# Mean nearest-neighbour distance and surface energy of films with (110) faces

Here we collect the mean nearest-neighbour distance and surface energy of 12 films with (110) faces. Every value was calculated with PET-MAD-S 1.6+D3(BJ), using UPET.

| crystal | crystal structure | film | mean nearest-neighbour distance (Å) | surface energy (J/m²) |
|---|---|---|---|---|
| Mg2Ge(110) | antifluorite | 13.5 Å | 2.7081 | 1.10 |
| AlSb(110) | zinc blende | 15.4 Å | 2.6521 | 0.78 |
| KF(110) | rock salt | 16.9 Å | 2.6071 | 0.59 |
| NbAs(110) | I4_1md | 4.9 Å | 2.5826 | 2.08 |
| CuI(110) | zinc blende | 4.2 Å | 2.5092 | 0.28 |
| TiPtGe(110) | half-Heusler | 6.3 Å | 2.5090 | 2.34 |
| NbP(110) | I4_1md | 4.7 Å | 2.4901 | 2.48 |
| GaAs(110) | zinc blende | 4.0 Å | 2.4022 | 0.68 |
| Sc2InN3(110) | I4/mmm | 4.5 Å | 2.1720 | 1.43 |
| Sc3Al2N5(110) | I4/mmm | 4.3 Å | 2.0354 | 1.56 |
| TiO2(110) | P4_2/mnm | 9.7 Å | 1.8822 | 1.24 |
| BaO2(110) | I4/mmm | 16.0 Å | 1.8742 | 0.64 |

Of all the crystals in the table, NbP(110) has the highest surface energy at 2.48 J/m², while CuI(110) has the lowest surface energy at 0.28 J/m². We looked for a connection between the surface energy and the mean nearest-neighbour distance in these data, but there is no clear one.